# Calculated mean nearest-neighbour distances for crystals that contain vanadium

We ran r2SCAN calculations in the unnamed plane-wave code for 11 crystals that contain vanadium, and the table shows the resulting mean nearest-neighbour distances. The mean atomic mass is not a calculated result. It follows directly from the formula.

```json
[
  {"crystal": "TaV", "structure": "CsCl type", "mean atomic mass (u)": 115.95, "mean nearest-neighbour distance (Å)": 2.732},
  {"crystal": "Ta6V7", "structure": "R-3m", "mean atomic mass (u)": 110.95, "mean nearest-neighbour distance (Å)": 2.625},
  {"crystal": "Zr3VRu3Si2", "structure": "P-62m", "mean atomic mass (u)": 76.00, "mean nearest-neighbour distance (Å)": 2.596},
  {"crystal": "NbV3Se8", "structure": "C2/m", "mean atomic mass (u)": 73.12, "mean nearest-neighbour distance (Å)": 2.511},
  {"crystal": "V3Ir4W", "structure": "Imm2", "mean atomic mass (u)": 138.19, "mean nearest-neighbour distance (Å)": 2.507},
  {"crystal": "V3MoSi2", "structure": "Fmm2", "mean atomic mass (u)": 50.82, "mean nearest-neighbour distance (Å)": 2.468},
  {"crystal": "TaVC2", "structure": "R-3m", "mean atomic mass (u)": 63.98, "mean nearest-neighbour distance (Å)": 2.144},
  {"crystal": "V2Ni2N", "structure": "P4/mmm", "mean atomic mass (u)": 46.66, "mean nearest-neighbour distance (Å)": 2.039},
  {"crystal": "ZrV2N3", "structure": "I4/mmm", "mean atomic mass (u)": 39.19, "mean nearest-neighbour distance (Å)": 2.021},
  {"crystal": "HfV3O8", "structure": "Immm", "mean atomic mass (u)": 38.28, "mean nearest-neighbour distance (Å)": 1.921},
  {"crystal": "VSiC2", "structure": "P6_3mc", "mean atomic mass (u)": 25.76, "mean nearest-neighbour distance (Å)": 1.906}
]
```

On the whole, mean nearest-neighbour distance and mean atomic mass rise together here: a larger mean nearest-neighbour distance usually comes with a higher mean atomic mass. One exception is Ta6V7. Its mean nearest-neighbour distance is larger than that of V3Ir4W (2.625 Å against 2.507 Å), yet its mean atomic mass is lower (110.95 u against 138.19 u). If you sort by mean nearest-neighbour distance, TaV comes out on top with 2.732 Å, while VSiC2 sits at the bottom with 1.906 Å.